# Computed formation energy, density and volume per atom for crystals of space group P3m1

What follows are the calculated formation energy, density and volume per atom of 18 crystals of space group P3m1. The method was PET-MAD-S 1.6+D3(BJ), and the program was UPET. The calculations did not produce the mean atomic mass. It follows from the formula of each crystal.

```
crystal     formation energy (eV/atom)  density (g/cm³)  mean atomic mass (u)  volume per atom (Å³)
Al2InSb3                        -0.205              4.8                    89                  30.7
In4SbAs2P                       -0.290              5.5                    95                  28.8
In6SbAs5                        -0.329              5.7                    99                  29.0
NaBiTe2                         -0.456              5.0                   122                  40.1
GeSnS4                          -0.461              4.2                    53                  21.3
CdHgS2                          -0.562              6.2                    94                  25.4
Al5GaAs6                        -0.562              4.0                    55                  22.6
CuInS2                          -0.612              4.8                    61                  20.9
ZnHgS2                          -0.625              6.2                    83                  22.3
Cd3SeS2                         -0.812              5.1                    80                  26.0
CdZnS2                          -0.924              4.6                    60                  22.0
Zn3CdS4                         -0.983              4.4                    55                  20.6
Zn6SeS5                         -1.018              4.4                    53                  19.8
HfPI                            -1.046              6.9                   112                  27.0
MgCdSeS                         -1.198              4.1                    62                  25.3
MgZn3S4                         -1.212              3.6                    44                  20.0
Ca2Zn2SeS3                      -1.504              3.2                    48                  25.4
Mg3SeS2                         -1.631              2.5                    36                  23.5
```

As a rule, the volume per atom is larger where the mean atomic mass is higher. The tendency does not hold for CuInS2 and Ca2Zn2SeS3. Of the two, CuInS2 has the higher mean atomic mass, at 61 u compared with 48 u. But its volume per atom of 20.9 Å³ is smaller than the 25.4 Å³ of Ca2Zn2SeS3. Among the crystals, 12 contain sulfur. Their mean volume per atom is 22.7 Å³, compared with 29.7 Å³ for the others. At the top of the volume per atom scale sits NaBiTe2, with 40.1 Å³. At the bottom sits Zn6SeS5, with 19.8 Å³. A calculation does not prove that a crystal can be made. Some of the crystals here exist only on paper.